### Table of mean nearest-neighbour distance and work function for films with (001) faces that contain germanium

For 9 films with (001) faces that contain germanium, the mean nearest-neighbour distance and work function were calculated with PBE using GPAW, and the results are collected below.

```
crystal        crystal structure                     film  mean nearest-neighbour distance (Å)  work function (eV)
CoIrSiGe(001)               P2_1                    9.5 Å                                2.366               4.910
RuGe(001)                  P2_13                    9.8 Å                                2.479               4.563
Ru2SiGe(001)                P2_1                    9.6 Å                                2.417               4.522
MnGe(001)                  P2_13                    4.8 Å                                2.453               4.509
Co2SiGe(001)                P2_1                   13.7 Å                                2.316               4.470
Ta2NbGe6(001)                  –  14 Å, Ta at the surface                                2.623               4.373
Ge(001)                    Pm-3m                   13.5 Å                                2.672               4.365
Ta3Si5Ge(001)                  –  13 Å, Si at the surface                                2.576               4.247
HfVGe(001)                I4/mmm                   21.6 Å                                2.655               3.141
```

In most cases, the larger the mean nearest-neighbour distance, the smaller the work function. Compared with Co2SiGe(001), RuGe(001) has a larger mean nearest-neighbour distance (2.479 Å versus 2.316 Å) and yet a larger work function (4.563 eV versus 4.470 eV). Co2SiGe(001) sits at the bottom of the mean nearest-neighbour distance range with 2.316 Å, and Ge(001) at the top with 2.672 Å.